Mean nearest-neighbour distance, density and formation energy across crystals that contain silver

SIESTA calculations at the LDA level gave the mean nearest-neighbour distance, density and formation energy of the 10 crystals that contain silver listed here. Mean atomic masses are taken from the formula and were not calculated.

```
crystal                mean atomic mass (u)  mean nearest-neighbour distance (Å)  density (g/cm³)  formation energy (eV/atom)
InAgS2 (R3m)                           71.7                               2.4848              5.7                     −0.5072
AgBiSe2 (R-3m)                        118.7                               2.8163              8.5                     −0.2223
Al2CuAgTe4 (P1)                        92.0                               2.5654              5.4                     −0.1808
Sc2CuAg (P4mm)                         65.3                               2.7324              6.3                     −0.1452
CuAgHgSnSe4 (Ama2)                    100.8                               2.4848              6.6                     −0.1197
AlAg (R-3m)                            67.4                               2.7460              7.1                     −0.1027
AgAuSn2 (Imm2)                        135.6                               2.7685             10.3                     −0.0663
AgWP2Se6 (C2)                          82.7                               2.3234              6.0                     −0.0134
AlAgGe (half-Heusler)                  69.2                               2.6323              6.1                      0.1250
AgMo3 (Cu3Au type)                     98.9                               2.7758             10.9                      0.3679
```

Density and mean nearest-neighbour distance mostly rise together here. Compare CuAgHgSnSe4 and AlAgGe: the density is 6.6 g/cm³ against 6.1 g/cm³, the mean nearest-neighbour distance 2.4848 Å against 2.6323 Å, so CuAgHgSnSe4 combines a higher density with a mean nearest-neighbour distance that is smaller. Averaged over the 3 crystals that contain copper, the density is 6.1 g/cm³. The remaining crystals average 7.8 g/cm³.

LDA usually gives volumes slightly smaller than measured, and so densities slightly too high.